# Results for crystals of space group P-43m: lattice parameter a, band gap and density

The lattice parameter a, band gap and density reported here for 11 crystals of space group P-43m are calculated values. They were obtained with VASP 6.6.1, using PBEsol. The column for the mean atomic mass contains no calculated results, since this quantity is determined by the formula.

```
crystal    a (Å)  mean atomic mass (u)  band gap (eV)  density (g/cm³)
Ga4SbP3   5.6055                    62            0.3              4.7
HfSi7     5.5974                    47            0.0              3.6
GaAl3N4   4.4057                    26            3.3              4.0
Ge7Sn     5.7892                    78            0.0              5.4
ZrSi7     5.6017                    36            0.0              2.7
Si7C      5.1619                    26            0.0              2.5
Ga4SbAs3  5.7726                    78            0.0              5.4
Ga3AlAs4  5.6617                    67            0.8              4.9
Ga3InP4   5.5484                    56            1.2              4.4
Si3N4     4.1058                    20            2.6              3.4
Ga3AlN4   4.4654                    37            2.3              5.4
```

Where the band gap is larger, the lattice parameter a is mostly smaller. This trend is not followed by Ga3AlAs4 and Si7C. For Ga3AlAs4, the band gap is 0.8 eV and the lattice parameter a is 5.6617 Å, while for Si7C they are 0.0 eV and 5.1619 Å. Thus the band gap of Ga3AlAs4 is larger, but its lattice parameter a is larger. Among the crystals in the table, 3 contain nitrogen. Their mean band gap is 2.7 eV, while that of the others is 0.3 eV.

It is known that PBEsol usually gives band gaps smaller than those measured.